A table of c-axis Drude plasma energy, c-axis product of resistivity and mean free path and density for crystals of two elements

Each of the 6 crystals of two elements in this table has its c-axis Drude plasma energy, c-axis product of resistivity and mean free path and density from a PBE calculation run in Quantum ESPRESSO.

| crystal | structure | c-axis Drude plasma energy (eV) | c-axis product of resistivity and mean free path (×10⁻¹⁶ Ω m²) | density (g/cm³) |
|---|---|---|---|---|
| PdIr | P4/mmm | 7.261 | 4.9 | 16.73 |
| WC | WC type | 3.095 | 29.7 | 15.44 |
| Ta2C | CdI2 type | 3.836 | 19.8 | 14.84 |
| RhRu | P4/nmm | 7.749 | 5.3 | 12.15 |
| NbMo | P4/mmm | 6.523 | 9.2 | 9.33 |
| Ti2O | CdI2 type | 4.716 | 10.4 | 5.02 |

Across the table, densities run from 5.02 g/cm³ for Ti2O to 16.73 g/cm³ for PdIr. Knowing the density of a crystal here says little about its c-axis product of resistivity and mean free path.